### Table of surface energy and density of states near the Fermi level for films that contain zirconium

Listed here are surface energy and density of states near the Fermi level for 18 films that contain zirconium. The values were obtained from calculations with PBEsol in FLEUR.

| crystal | crystal structure | film | surface energy (J/m²) | DOS within 0.2 eV of the Fermi level (states/eV per atom) |
|---|---|---|---|---|
| ZrAg(001) | P4/nmm | 6.5 Å | 2.63 | 2.073 |
| Zr2Ag(001) | I4/mmm | 6.0 Å | 2.43 | 1.774 |
| ZrHf(10-10) | R-3m | 4.5 Å | 1.81 | 1.688 |
| ZrTi(10-10) | P-3m1 | 5.3 Å | 1.83 | 1.637 |
| Zr3Hf(0001) | P6_3/mmc | 10.2 Å | 1.83 | 1.456 |
| Zr3Cu2Rh(100) | Cmmm | 4.5 Å | 1.71 | 1.331 |
| Zr4ZnPt(100) | C2/m | 21.7 Å | 2.21 | 1.036 |
| LiZr(100) | P4/nmm | 7.5 Å | 1.24 | 0.958 |
| ZrCo2Si2(100) | I4/mmm | 9.3 Å | 2.90 | 0.917 |
| Zr2Si(101) | I4/mcm | 8.2 Å | 2.20 | 0.884 |
| ZrTiSi2(100) | Pmn2_1 | 7.4 Å | 2.09 | 0.589 |
| ZrSi(010) | Cmcm | 4.9 Å | 1.96 | 0.507 |
| ZrCuSiP(100) | P4/nmm | 7.1 Å | 2.01 | 0.483 |
| ZrTiN2(110) | P4/mmm | 8.8 Å | 1.49 | 0.458 |
| ZrN(001) | rock salt | 9.1 Å | 1.66 | 0.435 |
| Zr2AlN3(001) | I4/mmm | 13.3 Å | 1.82 | 0.356 |
| ZrHfC2(100) | P4/nmm | 9.8 Å | 3.70 | 0.356 |
| ZrSi2(001) | Cmcm | 11.0 Å | 1.71 | 0.285 |

In these data, the surface energy gives no clear indication of the density of states near the Fermi level. Of the listed crystals, ZrHfC2(100) has the highest surface energy, at 3.70 J/m², and LiZr(100) the lowest, at 1.24 J/m². Values of density of states near the Fermi level of 1.637 states/eV per atom for ZrTi(10-10) and 0.356 states/eV per atom for Zr2AlN3(001) are found, despite nearly equal values of surface energy of 1.83 J/m² and 1.82 J/m².